The table lists the minimum direct gaps of 9 crystals that contain nitrogen, calculated with G0W0@PBEsol in VASP. Structural relaxation had been performed beforehand with PBEsol. Values of the mean atomic mass were taken from the formula of each crystal rather than from the calculations.

| crystal | structure | mean atomic mass (u) | minimum direct gap (eV) |
|---|---|---|---|
| ScIn2BN4 | P3m1 | 43 | 1.3 |
| CaCN2 | R-3m | 20 | 6.1 |
| InAlN2 | R3m | 42 | 1.8 |
| Sc3InN4 | Cmmm | 38 | 1.8 |
| ScAlInN3 | I4mm | 38 | 2.1 |
| GaN | wurtzite | 42 | 3.2 |
| GaAlN2 | R3m | 31 | 4.1 |
| GaAl3N4 | Pm-3m | 26 | 3.5 |
| Y2ScInN4 | P2/m | 49 | 1.5 |

The minimum direct gap ranged from 1.3 eV for ScIn2BN4 to 6.1 eV for CaCN2. The mean atomic mass tended to fall as the minimum direct gap rose. The tendency did not hold for GaN compared with Sc3InN4: with a larger minimum direct gap (3.2 eV against 1.8 eV), GaN had a higher mean atomic mass, 42 u against 38 u. A mean minimum direct gap of 1.7 eV was found for the 5 crystals that contain indium, and one of 4.2 eV for the rest.